Fermi velocity and density of states near the Fermi level of crystals that contain nitrogen, as calculated

What you see in the table are the Fermi velocity and density of states near the Fermi level of 14 crystals that contain nitrogen, calculated with LDA using Elk. We took the structures as relaxed with PBEsol and did not relax them again. Keep in mind that the mean atomic mass comes from the formula, not from the calculations.

| crystal | structure | mean Fermi velocity (×10⁵ m/s) | DOS within 0.2 eV of the Fermi level (states/eV per atom) | mean atomic mass (u) |
|---|---|---|---|---|
| HfTaCN | P3m1 | 3.2 | 0.7 | 96 |
| TiTaN | P3m1 | 3.7 | 0.3 | 81 |
| HfMoCN | P3m1 | 3.6 | 0.4 | 75 |
| In2PN | P4/mmm | 5.2 | 0.4 | 69 |
| GaInAsN | Pmm2 | 5.2 | 0.2 | 68 |
| TaVN2 | P4/mmm | 4.9 | 0.7 | 65 |
| TiWN2 | P-6m2 | 2.4 | 0.2 | 65 |
| HfCrCN | P3m1 | 3.1 | 0.4 | 64 |
| MoN | rock salt | 6.3 | 0.8 | 55 |
| NbMoN2 | P-6m2 | 4.1 | 0.4 | 54 |
| ZrN | rock salt | 10.3 | 0.3 | 53 |
| TiMoN2 | R-3m | 5.5 | 0.5 | 43 |
| TiMoN2 | P-6m2 | 2.1 | 0.4 | 43 |
| CrN | rock salt | 3.0 | 1.0 | 33 |

Knowing the density of states near the Fermi level of a crystal here doesn't let you guess its Fermi velocity. There is no clear pattern between them. Of all the crystals here, ZrN has the highest Fermi velocity, at 10.3 ×10⁵ m/s, and TiMoN2 (P-6m2) has the lowest, at 2.1 ×10⁵ m/s.